The values in this table are calculated volume per atom and minimum direct gap for 12 crystals that contain gallium, obtained with r2SCAN+rVV10 as implemented in the unnamed code.

| crystal | volume per atom (Å³) | minimum direct gap (eV) |
|---|---|---|
| Lu4ScAl2GaO12 (R3) | 11.40 | 4.4 |
| Ga3AlN4 (R-3m) | 9.04 | 2.3 |
| GaIn3O6 (R3) | 11.79 | 2.2 |
| GaInSe2 (Cm) | 25.31 | 1.7 |
| GaPb2SbO6 (P4/mmm) | 12.40 | 1.5 |
| Ga2S3 (R-3) | 18.48 | 1.3 |
| GaAsP2S6 (R3) | 22.60 | 1.2 |
| GaAsP2Se6 (R3) | 25.43 | 1.1 |
| Ga3In3TeSe5 (Cm) | 27.96 | 1.0 |
| V3Ga3N8 (P-6) | 12.81 | 0.8 |
| GaAsP2Te6 (R3) | 30.27 | 0.5 |
| GaInAs2 (P3m1) | 25.29 | 0.2 |

Of all entries, Lu4ScAl2GaO12 has the largest minimum direct gap (4.4 eV) and GaInAs2 the smallest (0.2 eV). The volume per atom and the minimum direct gap tend to move in opposite directions: a larger volume per atom usually goes with a smaller minimum direct gap. GaInSe2 departs from this pattern relative to V3Ga3N8. Its volume per atom is larger, 25.31 Å³ against 12.81 Å³, while its minimum direct gap is larger, 1.7 eV against 0.8 eV. The same holds for Ga3In3TeSe5 and GaInAs2: although the volume per atom of Ga3In3TeSe5 is larger, at 27.96 Å³ against 25.29 Å³ for GaInAs2, the minimum direct gap of Ga3In3TeSe5 is larger, at 1.0 eV against 0.2 eV. The minimum direct gap decreases steadily in the series GaAsP2S6 1.2 eV, GaAsP2Se6 1.1 eV, GaAsP2Te6 0.5 eV. Of the crystals, 3 contain oxygen. Their mean minimum direct gap is 2.7 eV, compared with 1.1 eV for the remainder.